**Calculated distance to the site's neighbours and change in volume per atom for point defects in crystals that contain silicon**

For 10 point defects in crystals that contain silicon, the distance to the site's neighbours and change in volume per atom were calculated with r2SCAN using VASP, and the results are collected in the table below.

| crystal | crystal structure | defect | mean distance to neighbours (Å) | change in volume (%) |
|---|---|---|---|---|
| IrSi | P2_13 | Pd-doped, cell of 32 atoms | 2.75 | 0.2 |
| HfTi3Si4 | Pm | 12.5% Al | 2.66 | 1.6 |
| SiSn | P-3m1 | 6.25% P | 2.63 | 0.3 |
| Co3IrSi4 | R3 | Ni-doped, cell of 32 atoms | 2.53 | −1.5 |
| Si2GeC | R3m | Al-doped, cell of 28 atoms | 2.34 | 0.2 |
| Be2SiGeP4 | I-4 | S-doped, cell of 32 atoms | 2.29 | 0.0 |
| SnSiO4 | Cmmm | Bi-doped, cell of 24 atoms | 2.16 | 3.7 |
| Si2GeSnO8 | Pm | 12.5% Al | 1.91 | 1.0 |
| Si5SnN8 | Pm | Ge-doped, cell of 28 atoms | 1.87 | 1.6 |
| Si5GeSnC5 | R3 | B-doped, cell of 24 atoms | 1.70 | −2.9 |

The distance to the site's neighbours ranges from 1.70 Å for B-doped Si5GeSnC5 to 2.75 Å for Pd-doped IrSi. In this table there is no clear relation between the change in volume per atom and the distance to the site's neighbours. The mean distance to the site's neighbours is 2.05 Å among the 5 crystals that contain tin and 2.51 Å among the remainder.